### Computed band gaps of crystals that contain sulfur

The values below were calculated, not measured. They cover band gaps for 7 crystals that contain sulfur and were obtained with rSCAN in VASP. The crystal structures had been relaxed with r2SCAN+D3(BJ) beforehand. The mean atomic mass came from the formula, not from the calculations.

```
crystal           mean atomic mass (u)  band gap (eV)
GaAuSeS (Cm)                      94.4           0.00
VPtTe2S2 (P2/m)                   94.2           0.00
TaPtTe2S2 (P2/m)                 115.9           0.00
PtS2 (CdI2 type)                  86.4           0.72
SnS2 (P6_3mc)                     60.9           1.58
Al2SeS (P-6m2)                    41.2           1.63
Al2SeS (P3m1)                     41.2           1.65
```

In most pairs of crystals, the one with the higher mean atomic mass had the smaller band gap. A mean band gap of 0.24 eV was found for the 3 crystals that contain platinum, and of 1.21 eV for the others.